### Results for point defects in crystals that contain zinc: maximum shift of a host atom and maximum gap near the Fermi level

Here we summarize PBE calculations in GPAW of the maximum shift of a host atom and maximum gap near the Fermi level for 6 point defects in crystals that contain zinc.

| crystal | crystal structure | defect | max. shift of a host atom (Å) | max. gap near the Fermi level (eV) |
|---|---|---|---|---|
| ZnS | wurtzite | F interstitial, cell of 37 atoms | 0.20 | 2.16 |
| MgZn2O3 | P6_3mc | O interstitial, cell of 37 atoms | 0.79 | 1.46 |
| ZnTe | Imm2 | Zn vacancy, −3% biaxial strain in the (110) plane, cell of 31 atoms | 0.25 | 1.16 |
| ZnSe | P6_422 | H interstitial, cell of 25 atoms | 1.03 | 0.55 |
| ZnCdTe2 | P3m1 | Zn-on-Te antisite (next to 1 Cd and 3 Zn), cell of 36 atoms | 0.61 | 0.54 |
| Zn2TeSe | P3m1 | Te interstitial, cell of 37 atoms | 1.24 | 0.35 |

Crystals with a larger maximum shift of a host atom mostly have a smaller maximum gap near the Fermi level, though the trend is not strict. Compare the O interstitial in MgZn2O3 and the Zn vacancy in ZnTe. The maximum shift of a host atom is larger for the O interstitial in MgZn2O3 (0.79 Å against 0.25 Å), but the maximum gap near the Fermi level of the O interstitial in MgZn2O3 is larger (1.46 eV against 1.16 eV), contrary to the trend. The maximum gap near the Fermi level is largest for the F interstitial in ZnS, with 2.16 eV, and smallest for the Te interstitial in Zn2TeSe, with 0.35 eV.